Listed below are density of states near the Fermi level and work function of 12 films that contain silicon. All values were calculated with r2SCAN using VASP. Structures come from an earlier relaxation with PBE.

```
crystal          crystal structure                     film  DOS within 0.2 eV of the Fermi level (states/eV per atom)  work function (eV)
NiSi2(110)                fluorite                    7.7 Å                                                      0.250               4.627
WSiC2(11-20)                   R3m                    7.8 Å                                                      0.380               4.609
PdSi(100)                     Pnma                   11.2 Å                                                      0.397               4.928
TiNiSi2(100)                Pmn2_1                    7.6 Å                                                      0.427               4.348
VCoNiSi6(100)                 I4mm                    7.2 Å                                                      0.430               4.669
ZrTiSi2(100)                Pmn2_1                    5.6 Å                                                      0.456               3.888
TiTaMo2Si4(100)                  –   8 Å, Ta at the surface                                                      0.523               4.485
WSiGe(001)                    Cmcm                    7.0 Å                                                      0.583               4.413
ZrHfW2Si4(010)                   –  10 Å, Hf at the surface                                                      0.621               3.653
NbSiAs(100)                 P4/nmm                    5.3 Å                                                      0.734               4.586
LaSi(100)                     Cmcm                    9.2 Å                                                      0.789               3.308
CeNi2SiGe(100)                I4mm                    8.2 Å                                                      1.499               3.950
```

As a rule, though not in every case, the crystals with a higher density of states near the Fermi level have a smaller work function. NbSiAs(100) and ZrTiSi2(100) go against this tendency. The density of states near the Fermi level of NbSiAs(100) is 0.734 states/eV per atom and that of ZrTiSi2(100) is 0.456 states/eV per atom, but the work function of NbSiAs(100), 4.586 eV, is larger than that of ZrTiSi2(100), 3.888 eV.